Electron mean free path at 300 K, electron–phonon coupling constant and product of resistivity and mean free path in a set of crystals that contain carbon

We consider 15 crystals that contain carbon. Their electron mean free path at 300 K, electron–phonon coupling constant and product of resistivity and mean free path were calculated with the unnamed plane-wave code at the PBEsol level and are listed below.

```
crystal           electron mean free path at 300 K (nm)  electron–phonon coupling λ  resistivity × mean free path (×10⁻¹⁶ Ω m²)
NbVCN (R3m)                                         1.9                        1.04                                       9.273
TaNbCN (R3m)                                        4.2                        0.76                                       8.562
Ti3CdC (Pm-3m)                                      4.5                        0.28                                      14.084
ZrNbCN (R3m)                                        4.5                        0.69                                       9.183
Ti2NbC2N (I4mm)                                     4.8                        0.63                                       8.675
Ta2NbC3 (I4/mmm)                                    5.7                        0.63                                       8.819
Ti2C (R-3m)                                         5.8                        0.32                                      12.332
V2GeC (R3m)                                         6.1                        0.40                                      10.857
Nb2C (Pnnm)                                         7.8                        0.31                                      13.469
TiNbMoC2 (R3m)                                      7.8                        0.34                                      14.659
Hf2TaC3 (P-3m1)                                     7.8                        0.45                                      13.300
Nb2GaC (R3m)                                        8.1                        0.34                                      13.147
Nb2MoCN2 (P3m1)                                    10.2                        0.18                                      28.228
Hf3C2 (R-3m)                                       10.4                        0.21                                      18.699
Ta2C (Pnnm)                                        11.0                        0.22                                      20.968
```

Of the crystals listed, Nb2MoCN2 has the largest product of resistivity and mean free path, 28.228 ×10⁻¹⁶ Ω m², and TaNbCN the smallest, 8.562 ×10⁻¹⁶ Ω m². A tendency can be seen in the table: a larger product of resistivity and mean free path mostly comes with a smaller electron–phonon coupling constant. Not every pair follows this pattern. For NbVCN the product of resistivity and mean free path is 9.273 ×10⁻¹⁶ Ω m² and for Ti2NbC2N it is 8.675 ×10⁻¹⁶ Ω m², so NbVCN has the larger product of resistivity and mean free path, yet the electron–phonon coupling constant of NbVCN, 1.04, is larger than the 0.63 of Ti2NbC2N. Comparing TiNbMoC2 with Nb2C yields one more exception: the product of resistivity and mean free path is larger for TiNbMoC2 (14.659 ×10⁻¹⁶ Ω m²) than for Nb2C (13.469 ×10⁻¹⁶ Ω m²), but the electron–phonon coupling constant of TiNbMoC2 (0.34) is larger than that of Nb2C (0.31). Although the product of resistivity and mean free path is almost equal for NbVCN (9.273 ×10⁻¹⁶ Ω m²) and ZrNbCN (9.183 ×10⁻¹⁶ Ω m²), the electron–phonon coupling constant differs markedly, at 1.04 against 0.69.